Band gap and effective electron mass in crystals that contain oxygen

The table lists the band gap and effective electron mass of 18 crystals that contain oxygen, calculated with rev-vdW-DF2 in VASP. Structural relaxation preceded these calculations and was performed with r2SCAN. The mean atomic mass is determined by the formula and requires no calculation.

\begin{tabular}{lrrrr}
\hline
crystal & structure & band gap (eV) & mean atomic mass (u) & electron mass (mₑ) \\
\hline
BaHf2PbO6 & P4/mmm & 3.47 & 79.75 & 0.67 \\
ZnAu2O4 & I4\_1/a & 1.36 & 74.76 & 1.36 \\
BaHf2SnO6 & P4/mmm & 2.85 & 70.90 & 0.65 \\
HfO2 & Pca2\_1 & 4.38 & 70.16 & 1.82 \\
BaSrHf2O6 & P4/mmm & 3.68 & 67.79 & 0.48 \\
BaCaHf2O6 & P4/mmm & 3.65 & 63.04 & 0.49 \\
SrCaHf2O6 & P4/mmm & 3.74 & 58.07 & 0.49 \\
Ba2ZrSnO6 & Fm-3m & 4.12 & 58.06 & 0.46 \\
Lu2ScAlO6 & C2/m & 3.87 & 51.79 & 0.57 \\
SnO2 & P6\_222 & 1.95 & 50.24 & 0.35 \\
SrTi2PbO6 & I4mm & 1.98 & 48.65 & 0.66 \\
BaSrTi2O6 & I4mm & 1.81 & 41.67 & 0.60 \\
GeO2 & P6\_222 & 3.33 & 34.88 & 0.39 \\
SrCaTi2O6 & I4mm & 1.92 & 31.94 & 0.60 \\
Sc3GaO6 & R3 & 4.27 & 30.06 & 1.83 \\
Si2GeO6 & C2 & 4.80 & 24.98 & 0.52 \\
SiO2 & P6\_222 & 5.52 & 20.03 & 0.53 \\
CO2 & P6\_222 & 6.34 & 14.67 & 1.21 \\
\hline
\end{tabular}

Of the crystals listed, Sc3GaO6 has the largest effective electron mass (1.83 mₑ) and SnO2 the smallest (0.35 mₑ). For these crystals, the mean atomic mass and the effective electron mass appear unrelated. In the series CO2 1.21 mₑ, SiO2 0.53 mₑ, GeO2 0.39 mₑ, SnO2 0.35 mₑ, in which one element is replaced by the next member of its group, the effective electron mass falls at each step.